### Computed band gap, mean nearest-neighbour distance and Young's modulus for a set of crystals of space group Cm

For 9 crystals of space group Cm we collect here the band gap, mean nearest-neighbour distance and Young's modulus, obtained from calculations with PBEsol in the unnamed plane-wave code. Only the mean atomic mass is not a calculated quantity here. It is determined by the chemical formula.

| crystal | band gap (eV) | mean nearest-neighbour distance (Å) | Young's modulus (GPa) | mean atomic mass (u) |
|---|---|---|---|---|
| ZnAlCuSe3 | 0.56 | 2.39 | 75.95 | 65 |
| ZnCd3Te2SeS | 0.49 | 2.52 | 45.77 | 96 |
| MgZn2Te2Se | 0.93 | 2.55 | 49.69 | 82 |
| Si2C | 0.00 | 1.86 | 219.63 | 23 |
| LuAl2GaO6 | 3.14 | 1.85 | 122.92 | 39 |
| Al2GaSb2As | 0.75 | 2.53 | 82.75 | 74 |
| Al2Ga2SbAs2P | 0.52 | 2.43 | 98.27 | 62 |
| VMoSiGe3 | 0.00 | 2.61 | 324.51 | 65 |
| Zr4Si3Ge5 | 0.00 | 2.63 | 215.06 | 68 |

Of the crystals in the table, VMoSiGe3 has the highest Young's modulus, at 324.51 GPa, and ZnCd3Te2SeS the lowest, at 45.77 GPa. There is a general tendency for the Young's modulus to be lower where the mean atomic mass is higher. The tendency breaks down for VMoSiGe3 and LuAl2GaO6: VMoSiGe3 has the higher mean atomic mass of the two (65 u against 39 u), yet its Young's modulus (324.51 GPa) is higher than that of LuAl2GaO6 (122.92 GPa). Averaged over the 3 crystals that contain silicon, the Young's modulus is 253.07 GPa, compared with 79.22 GPa for the remaining ones. Whether every crystal listed here can be made is not something these calculations can answer, and some are known only on paper.